### Results for crystals that contain nickel: mean nearest-neighbour distance, density of states near the Fermi level and formation energy

For 9 crystals that contain nickel, the mean nearest-neighbour distance, density of states near the Fermi level and formation energy were calculated with LDA, using VASP 6.6.1, and are collected in the following table. No calculation was needed for the mean atomic mass, since it follows from the formula.

<table>
<tr><th>crystal</th><th>mean nearest-neighbour distance (Å)</th><th>DOS within 0.2 eV of the Fermi level (states/eV per atom)</th><th>formation energy (eV/atom)</th><th>mean atomic mass (u)</th></tr>
<tr><td>Ni2CuSn (Heusler)</td><td>2.53</td><td>0.5</td><td>-0.1869</td><td>74.9</td></tr>
<tr><td>TaNiGe (P6_3mc)</td><td>2.44</td><td>0.5</td><td>-0.4141</td><td>104.1</td></tr>
<tr><td>In3Ni2Pd (Cmmm)</td><td>2.61</td><td>0.5</td><td>-0.3223</td><td>94.7</td></tr>
<tr><td>InNiAu (P3m1)</td><td>2.63</td><td>0.5</td><td>-0.0910</td><td>123.5</td></tr>
<tr><td>NiMo2 (fluorite)</td><td>2.45</td><td>1.2</td><td>0.6844</td><td>83.5</td></tr>
<tr><td>NiRu (C2/m)</td><td>2.50</td><td>1.1</td><td>0.0929</td><td>79.9</td></tr>
<tr><td>CoNiSi4 (R-3m)</td><td>2.28</td><td>0.2</td><td>-0.5777</td><td>38.3</td></tr>
<tr><td>NiAuSn2 (P-3m1)</td><td>2.60</td><td>0.4</td><td>-0.3096</td><td>123.3</td></tr>
<tr><td>Ni5AgSn2 (Pm)</td><td>2.56</td><td>0.6</td><td>-0.1239</td><td>79.8</td></tr>
</table>

Of all crystals listed, NiMo2 has the highest formation energy, at 0.6844 eV/atom, and CoNiSi4 the lowest, at -0.5777 eV/atom. A tendency can be seen for the formation energy to be higher where the density of states near the Fermi level is higher. This does not hold for TaNiGe and NiAuSn2. The density of states near the Fermi level of TaNiGe is higher (0.5 states/eV per atom against 0.4 states/eV per atom), but its formation energy is lower, at -0.4141 eV/atom against -0.3096 eV/atom.